We worked through 7 point defects in crystals that contain platinum in VASP, computing the distance to the site's neighbours, density of states near the Fermi level and change in volume per atom of each with r2SCAN+D3(BJ), and the results went into the table below.

| crystal | crystal structure | defect | mean distance to neighbours (Å) | DOS within 0.4 eV of the Fermi level (states/eV per atom) | change in volume (%) |
|---|---|---|---|---|---|
| PtPBr | P3m1 | O-doped, cell of 27 atoms | 2.1705 | 0.2 | −2.82 |
| PtSeS | P3m1 | 8.33% Sb | 2.6325 | 0.2 | −1.34 |
| Pt3Te2Se2S2 | P3m1 | N-doped, cell of 36 atoms | 2.2180 | 0.2 | −2.17 |
| PtTeSe | P-3m1 | 12.5% Bi | 2.7310 | 0.3 | 0.26 |
| PtTe2 | CdI2 type | Se-doped, cell of 27 atoms | 2.5981 | 0.3 | −0.76 |
| PtTeS | P-3m1 | Bi-doped, cell of 24 atoms | 2.7668 | 0.4 | 0.44 |
| PtTe | R-3m | Br-doped, cell of 28 atoms | 2.6394 | 0.4 | −0.16 |

Of all the crystals, Bi-doped PtTeS had the largest change in volume per atom, 0.44 %, and O-doped PtPBr had the smallest change in volume per atom, −2.82 %. Crystals whose distance to the site's neighbours was larger usually had a change in volume per atom that was larger as well, with some exceptions. PtSeS with 8.33% Sb and Se-doped PtTe2 were among the cases that broke the trend. With 2.6325 Å, PtSeS with 8.33% Sb had a distance to the site's neighbours that was larger than the 2.5981 Å of Se-doped PtTe2, and still its change in volume per atom of −1.34 % was smaller than the −0.76 % of Se-doped PtTe2.